Below are 16 crystals that contain palladium. For each one, the table shows the shear modulus and bulk modulus that come out of our MACE-MPA-0 calculations in MACE.

| crystal | structure | shear modulus (GPa) | bulk modulus (GPa) |
|---|---|---|---|
| Ni7Pd | P2/m | 90.28 | 208 |
| FeCoNi2Pd2Pt2 | Pmmm | 84.46 | 198 |
| MnNi9PdPt | P4mm | 90.83 | 195 |
| Pd3PtRu2Si3 | Amm2 | 61.16 | 192 |
| MnFe2Ni6Pd3 | Pmm2 | 86.24 | 178 |
| Fe3PdPt | P4mm | 68.72 | 174 |
| Fe3Co3NiPd2 | P31m | 65.42 | 166 |
| Fe7CoNi5Pd | P4mm | 72.27 | 165 |
| Co5Pd3SiGe3 | P3m1 | 25.34 | 160 |
| Ti3CoPd2Ge3 | Amm2 | 64.98 | 152 |
| Mn2FeNi4Pd | P-4m2 | 78.28 | 150 |
| LuPdGe | P6_3mc | 38.97 | 112 |
| PdPtAs4 | P-1 | 44.59 | 99 |
| AgHg4Pd4 | I4/mmm | 23.85 | 90 |
| TiPdSi2 | Pmc2_1 | 25.26 | 73 |
| Ba2Pd4SbAsP2 | I4mm | 22.20 | 47 |

If we scan the shear modulus column, MnNi9PdPt comes out on top and Ba2Pd4SbAsP2 ends up at the bottom. The table shows a clear tendency. Crystals whose shear modulus is higher mostly have a bulk modulus that is higher too. Take Mn2FeNi4Pd and Pd3PtRu2Si3. The shear modulus of Mn2FeNi4Pd is higher, 78.28 GPa against 61.16 GPa, but its bulk modulus, 150 GPa, is lower than that of Pd3PtRu2Si3, 192 GPa. We get a mean shear modulus of 81.11 GPa for the 7 crystals that contain nickel and 41.67 GPa for all the others. Compare Co5Pd3SiGe3 and TiPdSi2. Their shear modulus is nearly equal (25.34 GPa and 25.26 GPa), while their bulk modulus is clearly apart (160 GPa and 73 GPa).